I ran LDA calculations in GPAW for 12 crystals that contain zinc, and the table gives the band gap and volume per atom that came out of them. The mean atomic mass is given by the formula and does not depend on the calculations.

\begin{tabular}{lrrr}
\hline
crystal & mean atomic mass (u) & band gap (eV) & volume per atom (Å³) \\
\hline
Li6ZnCl8 (Fm-3m) & 26.04 & 4.304 & 16.5 \\
Ba2ZnWO6 (Fm-3m) & 61.99 & 2.953 & 12.8 \\
MgZnO2 (P3m1) & 30.42 & 1.836 & 11.3 \\
ZnPbO2 (P4mm) & 76.14 & 1.386 & 15.5 \\
SrZn2N2 (P-3m1) & 49.28 & 0.788 & 12.7 \\
SrZn2P2 (P-3m1) & 56.07 & 0.635 & 19.2 \\
ZnCdHgTe3 (Imm2) & 126.86 & 0.273 & 30.7 \\
LuZnAgP2 (P3m1) & 82.03 & 0.260 & 17.6 \\
Zn3HgSeS3 (P3m1) & 71.49 & 0.146 & 20.6 \\
ZnGeN2 (P3m1) & 41.51 & 0.000 & 11.2 \\
Mg2ZnCu3 (R-3m) & 50.77 & 0.000 & 13.7 \\
ZnHgTeS (Pmm2) & 106.41 & 0.000 & 25.4 \\
\hline
\end{tabular}

A higher mean atomic mass usually goes with a larger volume per atom here. Compare Ba2ZnWO6 with Li6ZnCl8. Although Ba2ZnWO6 has the higher mean atomic mass, 61.99 u against 26.04 u, its volume per atom of 12.8 Å³ is smaller than that of Li6ZnCl8, 16.5 Å³. A further exception is ZnPbO2. Its mean atomic mass is higher than that of SrZn2P2 (76.14 u against 56.07 u), yet its volume per atom is smaller (15.5 Å³ against 19.2 Å³). The 3 crystals that contain mercury have a mean volume per atom of 25.6 Å³, the others one of 14.5 Å³. The volume per atom ranges from 11.2 Å³ for ZnGeN2 to 30.7 Å³ for ZnCdHgTe3.